For 6 crystals that contain tungsten, the table gives the density, effective electron mass and formation energy as calculated with r2SCAN. The calculations were run in VASP.

```
crystal,structure,density (g/cm³),electron mass (mₑ),formation energy (eV/atom)
WPb3O6,Fm-3m,9.390,0.400,-1.5160
WPb2TeO8,I-4,7.792,1.379,-1.6296
NaInW2O8,I-4,7.331,0.873,-2.2008
WTeO6,P4cc,6.473,0.332,-1.6117
Sr2MgWO6,I4/m,6.415,1.204,-3.0506
V4WMoO16,C2,4.319,0.930,-2.3547
```

Crystals with a higher density mostly have a higher formation energy as well. This does not hold for WPb2TeO8 and WTeO6. Although WPb2TeO8 has a higher density, 7.792 g/cm³ against 6.473 g/cm³, its formation energy of -1.6296 eV/atom is lower than the -1.6117 eV/atom of WTeO6. WPb3O6 has the highest density in the table, 9.390 g/cm³, and V4WMoO16 the lowest, 4.319 g/cm³.